Films that contain tin: ionisation energy, electron affinity and minimum direct gap

The following table brings together 8 films that contain tin, with ionisation energy, electron affinity and minimum direct gap for each, as calculated with rev-vdW-DF2 in the program CP2K. The structures themselves were not optimized in this step but had already been relaxed with PBEsol.

| crystal | crystal structure | film | ionisation energy (eV) | electron affinity (eV) | minimum direct gap (eV) |
|---|---|---|---|---|---|
| ZnSnSbAs(11-20) | R3m | 8.5 Å | 4.737 | 4.5 | 0.544 |
| GeSn(10-10) | P-3m1 | 3.7 Å, H-capped | 4.247 | 3.8 | 0.424 |
| GeSnTe2(010) | Cm | 6.5 Å | 4.526 | 4.2 | 0.492 |
| GeSnSb2Te3Se2(010) | Cm | 11.8 Å | 4.666 | 4.1 | 0.593 |
| SiGe3Sn2(11-20) | P3m1 | 8.4 Å, H-capped | 4.689 | 3.7 | 1.243 |
| HfSnS4(110) | Imma | 10.2 Å | 6.395 | 5.3 | 1.105 |
| MgSnN2(11-20) | P3m1 | 3.4 Å | 5.846 | 4.6 | 1.412 |
| Ge4SnTe5(010) | Cm | 8.4 Å | 4.594 | 4.0 | 0.618 |

As a rule, crystals with a higher ionisation energy here also have a larger minimum direct gap, though the pattern is not without exceptions. The trend does not always hold. ZnSnSbAs(11-20) has a higher ionisation energy than Ge4SnTe5(010) (4.737 eV against 4.594 eV), yet its minimum direct gap is smaller: 0.544 eV compared with 0.618 eV. Of all the crystals listed, MgSnN2(11-20) has the largest minimum direct gap, namely 1.412 eV, and GeSn(10-10) the smallest, namely 0.424 eV. ZnSnSbAs(11-20) and SiGe3Sn2(11-20) are almost identical in ionisation energy, at 4.737 eV and 4.689 eV, yet their minimum direct gap differs clearly: 0.544 eV against 1.243 eV. Among the 3 entries that contain tellurium, the mean minimum direct gap is 0.568 eV, while for the others it is 0.946 eV.